**Calculated maximum zone-centre phonon frequency without LO shift, Young's modulus and minimum optical phonon frequency for crystals of three elements**

13 crystals of three elements. Columns: maximum zone-centre phonon frequency without LO shift, Young's modulus and minimum optical phonon frequency. Values calculated with PET-OMAD-S, run in UPET 0.3.1.

| crystal | structure | max. phonon at Γ, no LO shift (cm⁻¹) | Young's modulus (GPa) | min. optical phonon at Γ (cm⁻¹) |
|---|---|---|---|---|
| Si2SnC3 | Cmc2_1 | 806.94 | 324.9 | 133.0 |
| La2Sc3N5 | Immm | 586.31 | 208.9 | −56.0 |
| W4MoN5 | P-6m2 | 503.40 | 314.9 | 50.4 |
| Al3Rh2Ir | Cmmm | 349.21 | 268.5 | 120.4 |
| Mg5TeSe4 | I-4m2 | 306.14 | 34.8 | 39.0 |
| YRu2Ge2 | I4/mmm | 292.66 | 148.4 | 108.0 |
| SrCuP | P6_3/mmc | 266.89 | 116.8 | 95.5 |
| Ge4TeS3 | R-3m | 243.25 | 89.9 | −93.6 |
| Ge2SnPb | P-4m2 | 210.46 | 45.7 | 20.8 |
| ZnHgSe2 | R3m | 208.11 | 52.7 | 31.3 |
| Na2AuSn | F-43m | 205.26 | 43.5 | 69.2 |
| AgAuI2 | P3m1 | 126.42 | 16.6 | 16.9 |
| HgPbTe2 | R-3m | 120.28 | 32.1 | 48.3 |

The highest maximum zone-centre phonon frequency without LO shift belongs to Si2SnC3 (806.94 cm⁻¹) and the lowest to HgPbTe2 (120.28 cm⁻¹). Crystals with a higher Young's modulus mostly have a higher maximum zone-centre phonon frequency without LO shift as well. Ge4TeS3 vs Mg5TeSe4: the Young's modulus of Ge4TeS3 is higher (89.9 GPa vs 34.8 GPa), its maximum zone-centre phonon frequency without LO shift lower (243.25 cm⁻¹ vs 306.14 cm⁻¹). Contrary to the trend.

Phonon table: frequencies listed as negative are imaginary. Any imaginary frequency means the structure is unstable in this form.